Calculated density, volume per atom and band gap for 16 crystals of space group P-43m that contain antimony. Method r2SCAN, program VASP.

| crystal | density (g/cm³) | volume per atom (Å³) | band gap (eV) |
|---|---|---|---|
| Y2Mg3Sb4 | 3.8 | 35.36 | 1.32 |
| Al4SbAs3 | 3.9 | 24.44 | 1.08 |
| Y4Sb2Se3 | 4.2 | 36.45 | 0.20 |
| Al3InSb4 | 4.6 | 30.85 | 1.19 |
| Mg3Cu3Sb4 | 5.1 | 24.23 | 0.00 |
| B3SbN4 | 5.2 | 8.45 | 0.00 |
| AlIn3Sb4 | 5.3 | 33.67 | 0.51 |
| Ga4SbAs3 | 5.4 | 24.22 | 0.41 |
| B4Sb3P | 5.6 | 16.32 | 0.94 |
| Ga4Sb3N | 5.8 | 23.56 | 0.00 |
| Ga4BiSb3 | 6.0 | 29.60 | 0.00 |
| Li8Ag4Bi3Sb | 6.7 | 19.11 | 0.00 |
| Ga4Bi3Sb | 6.8 | 31.19 | 0.00 |
| Ti4Co3IrSb4 | 8.3 | 17.42 | 0.90 |
| V4Fe4Bi3Sb | 9.7 | 16.76 | 0.59 |
| Ta4Fe4Bi3Sb | 13.0 | 18.08 | 1.12 |

The 4 crystals that contain gallium average 0.10 eV in band gap. The others average 0.65 eV. Checked band gap against density: no clear connection in these data.